We calculated the distance to the site's neighbours, gap between filled and empty levels and change in volume per atom of 11 point defects in crystals that contain oxygen with PBEsol. The calculations were run in the unnamed code. The results are in the table.

| crystal | crystal structure | defect | mean distance to neighbours (Å) | gap between filled and empty levels (eV) | change in volume (%) |
|---|---|---|---|---|---|
| RbReO4 | I4_1/a | Tc-doped, cell of 48 atoms | 1.72 | 3.8 | -0.09 |
| MgZn2O3 | P3m1 | Ga-doped, cell of 48 atoms | 1.89 | 0.0 | 0.60 |
| TiO2 | I4_1/amd | Ru-doped, cell of 30 atoms | 1.96 | 0.2 | 0.45 |
| CdSbO3 | R3 | Al-doped, cell of 40 atoms | 2.02 | 0.0 | -2.84 |
| Li2TaNbO6 | R3 | Zr-doped, cell of 40 atoms | 2.08 | 0.0 | 1.21 |
| SrTiO3 | cubic perovskite | Gd-doped, cell of 40 atoms | 2.10 | 0.0 | 4.23 |
| WO3 | P4/ncc | 25% Er | 2.10 | 0.0 | 7.87 |
| GdBi2ClO4 | P4/mmm | 25% Sn, −3% biaxial strain in the (001) plane | 2.11 | 0.0 | -1.41 |
| SrSnO3 | Pnma | 12.5% In | 2.14 | 0.0 | 1.03 |
| Y2O3 | Ia-3 | Pd-doped, cell of 40 atoms | 2.18 | 0.6 | -1.20 |
| LaAlO3 | R-3c | Lu-doped, cell of 40 atoms | 2.64 | 4.2 | -0.72 |

Of all the crystals, Lu-doped LaAlO3 has the largest distance to the site's neighbours (2.64 Å). Tc-doped RbReO4 has the smallest distance to the site's neighbours (1.72 Å). The distance to the site's neighbours does not tell us much about the gap between filled and empty levels in this table. There is no clear pattern.